**Calculated mean nearest-neighbour distance, density and formation energy of crystals of space group P4/nmm that contain germanium**

Using PBEsol in VASP, we obtained the mean nearest-neighbour distance, density and formation energy of 11 crystals of space group P4/nmm that contain germanium. The table shows them.

```
crystal	mean nearest-neighbour distance (Å)	density (g/cm³)	formation energy (eV/atom)
CaGeBP	2.23	3.6	-0.28
ZnGeO2	2.05	4.8	-1.10
YTiGe	2.79	5.7	-0.76
MnAlGe	2.51	5.9	-0.24
TiGe	2.56	6.3	-0.49
CaCd3Ge	2.81	6.4	-0.20
PdRuGe	2.46	10.3	-0.11
TaVGe	2.56	11.3	-0.42
TaPdGe	2.59	12.1	-0.24
PdWGe	2.58	12.7	-0.01
TaWGe	2.63	15.0	-0.07
```

Crystals with a higher formation energy tend to have a higher density. Compare MnAlGe with TaVGe. The formation energy of MnAlGe is higher, at −0.24 eV/atom against −0.42 eV/atom. But its density is lower, at 5.9 g/cm³ against 11.3 g/cm³.